### Films with (111) faces: density of states near the Fermi level and work function

Listed here are 6 films with (111) faces with their density of states near the Fermi level and work function, calculated with PBEsol in PySCF. All structures were first relaxed with PBE.

\begin{tabular}{lrrrr}
\hline
crystal & crystal structure & film & DOS within 0.2 eV of the Fermi level (states/eV per atom) & work function (eV) \\
\hline
Au(111) & – & 12 Å, Au at the surface & 0.31 & 5.334 \\
PtSn2(111) & fluorite & 15.1 Å & 0.46 & 4.104 \\
Au3Pt2(111) & – & 12 Å, Pt at the surface & 0.61 & 6.000 \\
Ru(111) & fcc & 6.6 Å & 0.98 & 5.354 \\
PdPt3(111) & Cu3Au type & 11.4 Å & 1.98 & 5.720 \\
Pd(111) & fcc & 9.1 Å & 2.34 & 5.295 \\
\hline
\end{tabular}

The work function shows no clear trend with the density of states near the Fermi level. The density of states near the Fermi level is highest for Pd(111) and lowest for Au(111).